Computed minimum optical phonon frequency, volume per atom and density across crystals that contain boron

Below are the minimum optical phonon frequency, volume per atom and density for 12 crystals that contain boron, calculated with MACE-MPA-0 as implemented in MACE 0.3.16.

| crystal | min. optical phonon at Γ (cm⁻¹) | volume per atom (Å³) | density (g/cm³) |
|---|---|---|---|
| GaBSbP (Pmm2) | 82 | 18.85 | 5.1 |
| B6Sb5As (Cm) | 88 | 17.80 | 5.8 |
| Hf2Pt3Ir3B2 (P4mm) | −57 | 15.40 | 16.6 |
| Fe2BSb (P2_1) | 75 | 13.90 | 7.3 |
| Y2Al3BN6 (P3m1) | −116 | 12.53 | 3.9 |
| Sc2Al3BN6 (P3m1) | −58 | 11.16 | 3.3 |
| FePtB (Cm) | 60 | 11.06 | 13.1 |
| TiHgB2O6 (R-3) | 93 | 10.89 | 5.6 |
| Mn2SiB (Pmn2_1) | 147 | 10.12 | 6.1 |
| CaZrB4C4 (P4/m) | 127 | 9.58 | 3.9 |
| TaMoB4 (Pmmm) | 72 | 9.00 | 9.8 |
| MnCrB8 (C2/m) | 196 | 7.46 | 4.3 |

Looking at the density, the extremes are Hf2Pt3Ir3B2 at 16.6 g/cm³ and Sc2Al3BN6 at 3.3 g/cm³. Sorting by volume per atom tells little about the density here, as the two do not appear to be related. The density follows directly from two numbers: the mean atomic mass and the volume per atom. Dividing the first, in u, by the second, in Å³, and multiplying by 1.6605 gives g/cm³. Despite a very similar volume per atom, 11.06 Å³ and 10.89 Å³, the density of FePtB (13.1 g/cm³) is clearly different from that of TiHgB2O6 (5.6 g/cm³).

The phonon frequencies are given with a sign convention in which imaginary values appear as negative numbers. If you see one, the structure is not stable in the form shown.